# Calculated outward shift of the neighbours and maximum shift of a host atom of point defects in crystals that contain gallium

We consider 8 point defects in crystals that contain gallium. Their outward shift of the neighbours and maximum shift of a host atom, given in the table, are results of PET-MAD-S 1.6 calculations carried out in UPET 0.3.1.

| crystal | crystal structure | defect | mean outward shift of neighbours (Å) | max. shift of a host atom (Å) |
|---|---|---|---|---|
| AlGa3In4N8 | P3m1 | Al-on-Ga antisite (site 3 of 3), cell of 48 atoms | −0.053 | 0.054 |
| Al2GaAs3 | Imm2 | As vacancy (next to 3 Al and 1 Ga), cell of 29 atoms | −0.167 | 0.452 |
| AlGaAsN | P3m1 | Al-on-Ga antisite (4-fold site), cell of 32 atoms | −0.057 | 0.063 |
| Ga4In3As2P5 | Cm | As-on-Ga antisite (site 2 of 4), cell of 28 atoms | 0.099 | 0.158 |
| GaTlSeS | – | Tl-on-Ga antisite, sheet, cell of 36 atoms | 0.484 | 1.351 |
| AlGaAg2Se4 | I-4 | Ag-on-Al antisite, cell of 32 atoms | 0.161 | 0.183 |
| AlGa3AsN3 | P3m1 | N vacancy (site 3 of 6), cell of 47 atoms | −0.049 | 0.118 |
| Ga2Au | antifluorite | Au vacancy, cell of 23 atoms | −0.196 | 0.196 |

No clear tendency links the maximum shift of a host atom with the outward shift of the neighbours in this set of crystals. The maximum shift of a host atom ranges from 0.054 Å for the Al-on-Ga antisite in AlGa3In4N8 to 1.351 Å for the Tl-on-Ga antisite in GaTlSeS.